### Elastic constant C13, longitudinal speed of sound and transverse speed of sound of crystals that contain nitrogen

The elastic constant C13, longitudinal speed of sound and transverse speed of sound of 16 crystals that contain nitrogen are tabulated below. I obtained them from calculations with PET-OMat-S, carried out in UPET 0.3.1.

| crystal | structure | C13 (GPa) | longitudinal speed of sound (km/s) | transverse speed of sound (km/s) |
|---|---|---|---|---|
| EuGeN2 | P3m1 | 82.46 | 3.9 | 1.4 |
| AlInSbN | R3m | 36.90 | 4.2 | 2.1 |
| Ce2AsN | R-3m | 72.45 | 4.7 | 2.6 |
| HfTaCrN3 | P3m1 | 201.40 | 5.9 | 3.1 |
| Hf2VN3 | I4/mmm | 108.82 | 6.1 | 3.4 |
| Zr8N5 | P-4m2 | 98.29 | 6.4 | 3.5 |
| V3Mo2N5 | R-3m | 254.83 | 7.6 | 3.6 |
| HfWCN | P3m1 | 131.88 | 6.3 | 3.7 |
| V3Al3N8 | P-6 | 114.47 | 8.3 | 3.7 |
| ZrTiNbN3 | P3m1 | 214.18 | 7.9 | 4.2 |
| Hf2Ti2C3N | R-3m | 124.23 | 7.1 | 4.3 |
| ZrTiCr2N4 | P4/mmm | 83.08 | 7.6 | 4.4 |
| TaVN2 | P-6m2 | 139.62 | 7.5 | 4.5 |
| Ta2Nb3N5 | P-6m2 | 148.49 | 7.6 | 4.5 |
| Ti2NbCN2 | I4/mmm | 137.79 | 8.8 | 5.0 |
| Al2GaB2N5 | R3m | 97.15 | 9.7 | 5.3 |

Sorting the table by longitudinal speed of sound puts most crystals in a similar order by transverse speed of sound, so a higher longitudinal speed of sound usually means a higher transverse speed of sound. Not every crystal fits. Compared with TaVN2, V3Al3N8 has a higher longitudinal speed of sound (8.3 km/s versus 7.5 km/s) but a lower transverse speed of sound (3.7 km/s versus 4.5 km/s). Of all entries, Al2GaB2N5 shows the highest transverse speed of sound (5.3 km/s), while EuGeN2 shows the lowest transverse speed of sound (1.4 km/s). The 3 crystals that contain niobium have a mean transverse speed of sound of 4.6 km/s. For the others the mean is 3.5 km/s.